Crystals of space group P-6m2, calculated density, volume per atom and formation energy

GPAW calculations with PBEsol gave the density, volume per atom and formation energy of the 7 crystals of space group P-6m2 set out in the table. Mean atomic masses are worked out from the formulae alone and are not part of the computed results.

| crystal | density (g/cm³) | volume per atom (Å³) | formation energy (eV/atom) | mean atomic mass (u) |
|---|---|---|---|---|
| Ru6WMo | 13.32 | 13.808 | −0.06 | 110.8 |
| Cu3SeO2 | 6.22 | 13.415 | −0.17 | 50.3 |
| HfTi7S8 | 5.44 | 14.679 | −1.64 | 48.1 |
| Lu4AsPSe3 | 7.70 | 24.990 | −1.29 | 115.9 |
| ZnSnN2 | 6.92 | 12.720 | 0.18 | 53.0 |
| NbRu4MoC6 | 9.25 | 9.951 | 0.29 | 55.4 |
| TaInO2 | 9.97 | 13.651 | −1.91 | 81.9 |

For volume per atom, the extremes are Lu4AsPSe3 at 24.990 Å³ and NbRu4MoC6 at 9.951 Å³, the former being the largest and the latter the smallest in the set. Formation energy and volume per atom broadly run against each other here: a higher formation energy usually comes with a smaller volume per atom. Compare Lu4AsPSe3 and TaInO2. Although Lu4AsPSe3 has the higher formation energy (−1.29 eV/atom, with −1.91 eV/atom for TaInO2), its volume per atom is larger, at 24.990 Å³ against 13.651 Å³.